## Computed substitution energy and change in volume per atom for a set of calcium-doped crystals

Using UPET at the PET-MAD-S 1.6 level, we have calculated the substitution energy and change in volume per atom of 9 calcium-doped crystals. The results are collected in the table below.

| crystal | crystal structure | defect | substitution energy (eV) | change in volume (%) |
|---|---|---|---|---|
| LaB6 | Pm-3m | Ca-doped, cell of 28 atoms | 0.7 | -0.45 |
| NaHF2 | I4/mcm | Ca-doped, cell of 32 atoms | -0.9 | 2.19 |
| K4BrCl3 | R-3m | Ca-doped, +1% biaxial strain in the (0001) plane, cell of 32 atoms | -0.2 | -1.03 |
| LaP | rock salt | Ca-doped, cell of 32 atoms | 1.3 | -0.33 |
| CsRbPtI6 | F-43m | Ca-doped, cell of 36 atoms | -0.9 | 0.36 |
| SrSi2 | I4_1/amd | Ca-doped, cell of 30 atoms | 0.1 | -1.08 |
| La2Zn17 | R-3m | Ca-doped, cell of 38 atoms | 0.7 | -0.70 |
| BaSrBi6 | P4/mmm | Ca-doped, cell of 32 atoms | 0.4 | -0.74 |
| YSc2InN4 | I4/mmm | Ca-doped, cell of 32 atoms | 2.2 | 1.20 |

The change in volume per atom is largest for Ca-doped NaHF2, at 2.19 %, and smallest for Ca-doped SrSi2, at -1.08 %. Within this set, the change in volume per atom shows no evident dependence on the substitution energy. All defects are treated as neutral, and their energies refer to atoms exchanged with the pure elements.